Crystals of three elements: minimum direct gap and effective hole mass

This exercise uses 9 crystals of three elements. Their minimum direct gap and effective hole mass come from calculations with PW91 in ABINIT. All structures were first relaxed. This was done with PBEsol. Unlike the other values, the mean atomic mass follows directly from the formula.

| crystal | structure | minimum direct gap (eV) | hole mass (mₑ) | mean atomic mass (u) |
|---|---|---|---|---|
| Al3GaSb4 | P3m1 | 0.4 | 0.14 | 79.71 |
| AlInO3 | R3c | 2.5 | 2.69 | 37.96 |
| GaAl3N4 | P3m1 | 3.4 | 0.72 | 25.84 |
| Si5SnC6 | P3m1 | 2.4 | 0.62 | 27.60 |
| ZrSO | P4/nmm | 0.7 | 0.47 | 46.43 |
| TiSiC2 | R3m | 1.4 | 1.41 | 24.99 |
| GaAl3As4 | P3m1 | 1.1 | 0.21 | 56.29 |
| Li2AgCl3 | Immm | 3.6 | 1.35 | 38.02 |
| ScInN2 | R-3m | 2.5 | 0.42 | 46.95 |

- The mean atomic mass and the effective hole mass mostly move in opposite ways. A crystal with a higher mean atomic mass usually has a smaller effective hole mass.
- AlInO3 has a higher mean atomic mass than GaAl3N4 (37.96 u against 25.84 u). Yet its effective hole mass is larger: 2.69 mₑ against 0.72 mₑ.
- Of all the crystals, AlInO3 has the largest effective hole mass. It is 2.69 mₑ. At the other end stands Al3GaSb4, with 0.14 mₑ.
- On average, the effective hole mass is 0.36 mₑ for the crystals that contain gallium, of which there are 3. It is 1.16 mₑ for the rest.